For 11 single layers we computed the mean nearest-neighbour distance and minimum direct gap with rev-vdW-DF2 in CP2K 2026.2, and the results are collected in the table.

```
crystal	mean nearest-neighbour distance (Å)	minimum direct gap (eV)
GeBi2Te3Se	3.010	0.821
BiSbAs2Te3Se3	2.801	0.803
GeBiSbS4	2.741	1.150
YGeSbSe4	2.719	1.383
WMoTe3Se	2.653	1.146
Sn2SeS3	2.639	1.080
ZrSnS4	2.576	0.729
WSe2	2.551	1.596
WMoSe4	2.550	1.482
MoTeS	2.540	1.417
PtS2	2.403	1.914
```

A smaller mean nearest-neighbour distance is usually found in the crystals with a larger minimum direct gap, although not in every case. Compare GeBiSbS4 with ZrSnS4. Although GeBiSbS4 has a larger minimum direct gap (1.150 eV versus 0.729 eV), its mean nearest-neighbour distance is larger (2.741 Å versus 2.576 Å). Likewise, YGeSbSe4 has a larger minimum direct gap than Sn2SeS3 (1.383 eV and 1.080 eV), whereas its mean nearest-neighbour distance, 2.719 Å, is larger than the 2.639 Å of Sn2SeS3. The largest mean nearest-neighbour distance belongs to GeBi2Te3Se (3.010 Å), the smallest mean nearest-neighbour distance to PtS2 (2.403 Å).